## Results for crystals of three elements: volume per atom and formation energy

For 17 crystals of three elements, we calculated volume per atom and formation energy with PBE as implemented in SIESTA, and the results are collected below.

```
crystal,volume per atom (Å³),formation energy (eV/atom)
Si3GeO8 (Immm),8.55,-2.289
VCoO4 (Cmmm),9.34,-1.763
V4InC3 (P6_3/mmc),11.21,-0.495
Ga3AlN4 (P-43m),11.58,-0.819
Mg3Cd2O5 (I4/mmm),11.68,-2.001
Sc5InN6 (C2/m),11.83,-1.787
MgSnO3 (R-3),12.02,-2.036
W2SiC (Pmm2),13.28,0.109
AlIn2N3 (P3m1),14.48,-0.425
Al9Ni2Pt (P4/mmm),14.56,-0.303
Pd4Si3Ge (Cmc2_1),15.61,-0.491
AlCuAg2 (Pmm2),15.73,-0.046
TiNbMo2 (Heusler),16.42,-0.097
ScTi6Ta (P-6m2),18.15,0.055
SrAlPt (P-6m2),25.14,-0.848
In4As3N (P-43m),26.02,-0.078
AlIn2Bi3 (P3m1),38.11,0.029
```

Of all entries, W2SiC has the highest formation energy, at 0.109 eV/atom, and Si3GeO8 the lowest, at -2.289 eV/atom. There is a clear tendency in the table for a larger volume per atom to come with a higher formation energy. The tendency does not hold for SrAlPt compared with W2SiC. Although the volume per atom of SrAlPt is larger, at 25.14 Å³ against 13.28 Å³, its formation energy of -0.848 eV/atom is lower than the 0.109 eV/atom of W2SiC.

With PBE, volumes usually come out a little too large, so densities come out a little too low.